### Aluminium-doped crystals and their calculated distance to the site's neighbours and substitution energy

For 18 aluminium-doped crystals, we calculated the distance to the site's neighbours and substitution energy with PET-MAD-S 1.6, using UPET, and collect the results in the following table.

<table>
<tr><th>crystal</th><th>crystal structure</th><th>defect</th><th>mean distance to neighbours (Å)</th><th>substitution energy (eV)</th></tr>
<tr><td>Cu2HgSiTe4</td><td>I-42m</td><td>Al-doped, cell of 32 atoms</td><td>2.612</td><td>-1.2</td></tr>
<tr><td>SiSnC</td><td>P3m1</td><td>Al-doped, cell of 24 atoms</td><td>2.087</td><td>-1.2</td></tr>
<tr><td>BaSnO3</td><td>cubic perovskite</td><td>Al-doped, cell of 40 atoms</td><td>1.989</td><td>-1.1</td></tr>
<tr><td>ZnSiSb2</td><td>R3m</td><td>Al-doped, cell of 52 atoms</td><td>2.708</td><td>-1.0</td></tr>
<tr><td>PdIrGe</td><td>P4/nmm</td><td>Al-doped, cell of 24 atoms</td><td>2.479</td><td>-0.6</td></tr>
<tr><td>ScInCu2</td><td>Heusler</td><td>Al-doped, cell of 32 atoms</td><td>2.617</td><td>-0.4</td></tr>
<tr><td>ZnSnAsP</td><td>Pmm2</td><td>Al-doped, cell of 32 atoms</td><td>2.439</td><td>-0.3</td></tr>
<tr><td>CdSiAs2</td><td>I-42d</td><td>Al-doped, cell of 32 atoms</td><td>2.529</td><td>0.0</td></tr>
<tr><td>Zn8Ag5</td><td>I-43m</td><td>Al-doped, cell of 26 atoms</td><td>2.849</td><td>0.1</td></tr>
<tr><td>Si3Ge4Sn3</td><td>Cm</td><td>Al-doped, cell of 30 atoms</td><td>2.574</td><td>0.2</td></tr>
<tr><td>CoSi2</td><td>I4/mmm</td><td>Al-doped, −1.2% biaxial strain in the (001) plane, cell of 24 atoms</td><td>2.349</td><td>0.2</td></tr>
<tr><td>SiSnC2</td><td>R3m</td><td>Al-doped, cell of 28 atoms</td><td>2.082</td><td>0.4</td></tr>
<tr><td>LaSi</td><td>Pnma</td><td>Al-doped, cell of 32 atoms</td><td>2.579</td><td>0.7</td></tr>
<tr><td>Si4SnC5</td><td>R3m</td><td>Al-doped, cell of 40 atoms</td><td>1.996</td><td>0.7</td></tr>
<tr><td>LaRuSi</td><td>P4/nmm</td><td>Al-doped, cell of 24 atoms</td><td>2.529</td><td>0.7</td></tr>
<tr><td>Au2Pb</td><td>cubic Laves</td><td>Al-doped, cell of 24 atoms</td><td>3.310</td><td>0.8</td></tr>
<tr><td>BaHg</td><td>CsCl type</td><td>Al-doped, cell of 32 atoms</td><td>3.583</td><td>0.9</td></tr>
<tr><td>YSc5N6</td><td>P-3m1</td><td>Al-doped, cell of 36 atoms</td><td>2.161</td><td>2.4</td></tr>
</table>

In this table, the distance to the site's neighbours and the substitution energy show no clear relation to each other.

All defects are treated as neutral. Their energies are given for atoms exchanged with the pure elements.